For 12 point defects in crystals that contain gallium we calculated maximum gap near the Fermi level and maximum atomic spin moment with LDA, using GPAW, and collected the results in the table. Before these calculations, the structures were relaxed with r2SCAN.

| crystal | crystal structure | defect | max. gap near the Fermi level (eV) | max. spin moment of an atom (μB) |
|---|---|---|---|---|
| ZnGa2S4 | I-4 | Sb-doped, cell of 35 atoms | 1.326 | 0.208 |
| Ga3AlN4 | P-43m | Pb-doped, cell of 32 atoms | 1.379 | 0.112 |
| Al2Ga2SiO8 | Cm | 12.5% N | 1.913 | 0.280 |
| GaP | zinc blende | 6.25% Se | 0.541 | 0.169 |
| GaN | wurtzite | Co-doped, cell of 36 atoms | 0.749 | 2.581 |
| Al3GaP4 | Amm2 | P vacancy (next to 4 Al), cell of 31 atoms | 1.024 | 0.066 |
| GaInF6 | R-3 | Cd-doped, cell of 32 atoms | 4.032 | 0.169 |
| GaAlN2 | P3m1 | Pb-doped, cell of 36 atoms | 1.594 | 0.131 |
| MgScGaO4 | R3m | Ag-doped, cell of 28 atoms | 1.577 | 0.389 |
| AlGa4P5 | R3m | Ga vacancy (site 1 of 4), cell of 39 atoms | 1.028 | 0.150 |
| LaGaO3 | R-3c | 4.17% P | 1.726 | 0.224 |
| AlGa3O6 | R3 | Hg-doped, cell of 40 atoms | 2.307 | 0.178 |

The maximum gaps near the Fermi level do not follow the maximum atomic spin moments in any recognisable pattern. The 3 crystals that contain nitrogen have a mean maximum atomic spin moment of 0.941 μB. The others average 0.204 μB.